### Calculated electron affinity and band gap of films that contain silicon

The following values of electron affinity and band gap were calculated for 9 films that contain silicon with PBEsol, using SIESTA. The calculations used structures previously relaxed with PBE.

```
crystal         crystal structure             film  electron affinity (eV)  band gap (eV)
SiSnC2(11-20)                P3m1            8.4 Å                    4.50            0.3
SiGe(010)                    Imm2  5.9 Å, H-capped                    3.09            1.6
SiO2(100)                  Pna2_1            5.1 Å                    2.66            5.8
Si3Ge(100)                     C2  6.8 Å, H-capped                    3.72            0.6
Si6GeC(11-20)                P3m1            7.4 Å                    4.35            0.5
SiGeO4(100)                  P2_1            8.8 Å                    5.88            1.2
Sc2TiSiO7(010)                 Cm           13.1 Å                    2.47            3.7
SiC(10-10)                 P6_3mc  5.4 Å, H-capped                    2.03            3.1
Si2GeSn(11-20)                R3m  4.1 Å, H-capped                    3.01            2.0
```

At 5.88 eV, the electron affinity of SiGeO4(100) is the largest in the set. That of SiC(10-10), 2.03 eV, is the smallest. Where the electron affinity is larger, the band gap is usually smaller.

The tendency does not hold for SiO2(100) and SiC(10-10). Although SiO2(100) has the larger electron affinity, 2.66 eV compared with 2.03 eV, its band gap of 5.8 eV is larger than the 3.1 eV of SiC(10-10). The 5 crystals that contain germanium have a mean electron affinity of 4.01 eV, the others one of 2.92 eV.